For 10 point defects in crystals that contain silicon, the distance to the site's neighbours, change in volume per atom and maximum gap near the Fermi level given here were calculated with LDA, using VASP 6.6.1.

\begin{tabular}{lrrrrr}
\hline
crystal & crystal structure & defect & mean distance to neighbours (Å) & change in volume (\%) & max. gap near the Fermi level (eV) \\
\hline
Si2CO6 & C2 & 16.7\% N & 1.39 & 2.215 & 4.82 \\
SiO2 & rutile & Ge-doped, cell of 24 atoms & 1.85 & 2.340 & 4.68 \\
Li2Si2O5 & Ccc2 & N-doped, cell of 36 atoms & 1.68 & 0.603 & 4.10 \\
Si3GeO8 & C2/m & Ga-doped, cell of 36 atoms & 1.91 & 2.278 & 4.04 \\
Si3SnO8 & C2/m & Al-doped, cell of 36 atoms & 1.89 & 1.165 & 3.63 \\
Si3N4 & P6\_3/m & C-doped, cell of 28 atoms & 1.81 & 1.362 & 3.13 \\
SiC & R3m & 4.17\% In & 2.13 & 1.965 & 1.21 \\
HfSiC2 & R3m & P-doped, cell of 28 atoms & 2.35 & 3.484 & 0.97 \\
Y2Ni2SiTe & R3m & La-doped, cell of 24 atoms & 2.93 & 1.714 & 0.36 \\
SiGe & I-4m2 & In-doped, cell of 30 atoms & 2.54 & 1.775 & 0.30 \\
\hline
\end{tabular}

In general, a larger maximum gap near the Fermi level goes together with a smaller distance to the site's neighbours in this set, although the relation is not strict. One departure from this pattern concerns Ga-doped Si3GeO8 and C-doped Si3N4. The maximum gap near the Fermi level of Ga-doped Si3GeO8 is larger (4.04 eV against 3.13 eV), while its distance to the site's neighbours is larger (1.91 Å against 1.81 Å). At the upper end of the distance to the site's neighbours values stands La-doped Y2Ni2SiTe, with 2.93 Å. At the lower end stands Si2CO6 with 16.7% N, with 1.39 Å. A mean distance to the site's neighbours of 1.74 Å is found for the 5 entries that contain oxygen, compared with 2.35 Å for the rest of the table.